# Table of effective hole mass and band gap for crystals of four elements

Listed below are 11 crystals of four elements with their effective hole mass and band gap. These are calculated values, obtained with r2SCAN in VASP. Before these calculations, the structures were relaxed with LDA.

| crystal | structure | hole mass (mₑ) | band gap (eV) |
|---|---|---|---|
| Al2Cd3SiO8 | Cm | 4.0 | 1.5 |
| La2Sc2InN5 | C2/m | 0.7 | 0.7 |
| HfTiPb2O6 | P4/m | 0.4 | 2.5 |
| Al4GaIn3As8 | Amm2 | 0.2 | 1.5 |
| Ca2TaBiO6 | I4/m | 0.5 | 2.8 |
| AlGa5AsP5 | Cm | 0.3 | 0.8 |
| In2Cd3GeO8 | Cm | 3.6 | 0.8 |
| MgZnSn2O6 | R3 | 2.0 | 2.9 |
| Ge4SN4O | Cm | 2.1 | 3.2 |
| LuScAlN3 | Imm2 | 0.4 | 0.7 |
| BaZr2PbO6 | Cmmm | 0.6 | 3.6 |

I see no clear relation between the band gap and the effective hole mass in this table. Of the crystals in the table, Al2Cd3SiO8 has the largest effective hole mass, at 4.0 mₑ, and Al4GaIn3As8 has the smallest effective hole mass, at 0.2 mₑ.